Formation energy and effective electron mass of 17 crystals that contain sulfur, from PBEsol calculations in VASP.

```
crystal,structure,formation energy (eV/atom),electron mass (mₑ)
Cd3TeSeS,Imm2,-0.50,0.1
MgCd4HgSe3S3,Cm,-0.63,0.1
In2Se2S,P1,-0.51,0.1
Zn5Se2S3,R3m,-0.74,0.1
Mg4CdSe4S,Imm2,-1.11,0.2
Hg3Pb3TeSe2S3,P31m,-0.18,0.2
Mg3CdTeS3,P3m1,-1.03,0.2
Mg2SeS,Cm,-1.31,0.2
Mg4CdS5,I-4m2,-1.25,0.2
HfAg4Se2S2,P-42_1m,-0.47,0.3
Cs2Y2Hg2SeS5,Amm2,-1.33,0.3
Al8C4S3O,R3m,-0.61,0.3
W3MoS12,P4,-0.35,0.4
GeSO3,P2_1/m,-1.18,0.8
GaInAu2S6,P1,-0.29,0.8
Sr3Nb4Pb3S16,C2/m,-0.99,0.9
Li2SeC2SN2,Pm,-0.28,1.4
```

Of all entries, Hg3Pb3TeSe2S3 has the highest formation energy and Cs2Y2Hg2SeS5 the lowest formation energy, with -0.18 eV/atom and -1.33 eV/atom. Between effective electron mass and formation energy there is no clear trend in these data. For the 5 crystals that contain magnesium, the mean formation energy is -1.07 eV/atom, compared with -0.62 eV/atom for the rest.